Below are maximum gap near the Fermi level and maximum atomic spin moment for 7 point defects in crystals that contain zinc. All numbers come from our own PW91 calculations in GPAW. We take structures that were relaxed beforehand with PBEsol, not with the method of these calculations.

| crystal | crystal structure | defect | max. gap near the Fermi level (eV) | max. spin moment of an atom (μB) |
|---|---|---|---|---|
| ZnSnO3 | C2/m | 16.7% N | 0.205 | 0.28 |
| ZnGa2O4 | spinel | Au-doped, cell of 28 atoms | 0.774 | 0.47 |
| Zn2SeS | R3m | Sb-doped, cell of 28 atoms | 1.230 | 0.25 |
| ZnCdSn2O6 | R3 | Cd vacancy, cell of 39 atoms | 1.455 | 0.11 |
| Zn2Sn3O8 | P6_3mc | Zn vacancy (4-fold site), cell of 25 atoms | 1.574 | 0.26 |
| Na2Zn2S3 | P2_1/c | Pb-doped, cell of 28 atoms | 1.904 | 0.18 |
| ZnBe3O4 | I-42m | Be vacancy (site 2 of 2), +0.5% biaxial strain in the (001) plane, cell of 39 atoms | 4.405 | 0.18 |

The maximum gap near the Fermi level and the maximum atomic spin moment tend to move in opposite directions: a larger maximum gap near the Fermi level usually comes with a smaller maximum atomic spin moment. Compare Pb-doped Na2Zn2S3 with the Cd vacancy in ZnCdSn2O6: the maximum gap near the Fermi level of Pb-doped Na2Zn2S3 is larger (1.904 eV against 1.455 eV), and still its maximum atomic spin moment is larger, at 0.18 μB against 0.11 μB.